For this exercise, 14 crystals of space group I-42m were calculated with SevenNet-l3i5+D3(BJ) in SevenNet, and the table gives their minimum optical phonon frequency and density.

```json
[
  {"crystal": "NaLaHf2O6", "min. optical phonon at Γ (cm⁻¹)": -120, "density (g/cm³)": 7.698},
  {"crystal": "NaLaPb2O6", "min. optical phonon at Γ (cm⁻¹)": -162, "density (g/cm³)": 7.632},
  {"crystal": "LuScIn2O6", "min. optical phonon at Γ (cm⁻¹)": -322, "density (g/cm³)": 7.066},
  {"crystal": "Zr3HfO8", "min. optical phonon at Γ (cm⁻¹)": 60, "density (g/cm³)": 7.053},
  {"crystal": "CdAu2GeSe4", "min. optical phonon at Γ (cm⁻¹)": -37, "density (g/cm³)": 7.046},
  {"crystal": "ScAl2BiO6", "min. optical phonon at Γ (cm⁻¹)": -209, "density (g/cm³)": 6.699},
  {"crystal": "LuScAl2O6", "min. optical phonon at Γ (cm⁻¹)": -253, "density (g/cm³)": 6.427},
  {"crystal": "NaLaSn2O6", "min. optical phonon at Γ (cm⁻¹)": -138, "density (g/cm³)": 6.295},
  {"crystal": "CdCu2GeSe4", "min. optical phonon at Γ (cm⁻¹)": 40, "density (g/cm³)": 5.696},
  {"crystal": "CdAg2GeSe4", "min. optical phonon at Γ (cm⁻¹)": 18, "density (g/cm³)": 5.677},
  {"crystal": "LaScAl2O6", "min. optical phonon at Γ (cm⁻¹)": -193, "density (g/cm³)": 5.455},
  {"crystal": "NaLaZr2O6", "min. optical phonon at Γ (cm⁻¹)": -130, "density (g/cm³)": 5.327},
  {"crystal": "NaLaTi2O6", "min. optical phonon at Γ (cm⁻¹)": -76, "density (g/cm³)": 5.091},
  {"crystal": "YScAl2O6", "min. optical phonon at Γ (cm⁻¹)": -229, "density (g/cm³)": 4.840}
]
```

In this set, no crystal has a density above that of NaLaHf2O6 (7.698 g/cm³), and none has one below that of YScAl2O6 (4.840 g/cm³). Comparing the density and the minimum optical phonon frequency column, we find no clear trend between them. Compare LuScIn2O6 with CdAu2GeSe4. Their densities are almost equal, 7.066 g/cm³ and 7.046 g/cm³, while their minimum optical phonon frequencies differ clearly: −322 cm⁻¹ against −37 cm⁻¹.

The table reports imaginary phonon frequencies as negative numbers. When such a negative frequency appears, we conclude that the structure, as set up here, is not stable.